# Films that contain silicon: surface energy and mean nearest-neighbour distance

The table lists surface energy and mean nearest-neighbour distance for 18 films that contain silicon, calculated at the SevenNet-l3i5 level with SevenNet.

```
crystal,crystal structure,film,surface energy (J/m²),mean nearest-neighbour distance (Å)
LaSi(100),Cmcm,11.5 Å,1.0,2.77
TiSi(010),Cmmm,6.3 Å,1.2,2.64
WSi2(001),I4/mmm,15.7 Å,1.8,2.63
TaSi2(0001),P6_422,13.1 Å,1.7,2.59
WSiGe(0001),P3_212,8.9 Å,1.2,2.53
HfPtSi(010),Pnma,7.7 Å,1.7,2.53
MoSi2(100),I4/mmm,4.8 Å,2.2,2.49
HfTiSi2(010),P2_1/m,3.7 Å,2.0,2.48
PtSi(001),Pnma,9.0 Å,1.3,2.45
ThCoSi3(100),I4mm,8.3 Å,1.2,2.42
NiSi2(100),I4/mcm,5.5 Å,1.2,2.37
NiPdSi2(010),Pmn2_1,5.4 Å,1.4,2.35
Ni2SiGe(010),P2_1/m,10.1 Å,1.4,2.30
CoNiSiGe(010),Pmc2_1,11.5 Å,1.8,2.29
CoNiSi4(100),Pmmn,3.8 Å,1.5,2.27
Si2GeC(11-20),R3m,10.0 Å,0.6,2.03
SiGeO4(100),Pmn2_1,4.1 Å,1.9,1.70
SiO2(0001),P3_221,12.7 Å,2.2,1.61
```

Among these crystals, LaSi(100) shows the largest mean nearest-neighbour distance and SiO2(0001) the smallest, with 2.77 Å and 1.61 Å. Here the mean nearest-neighbour distance does not follow the surface energy in any evident way.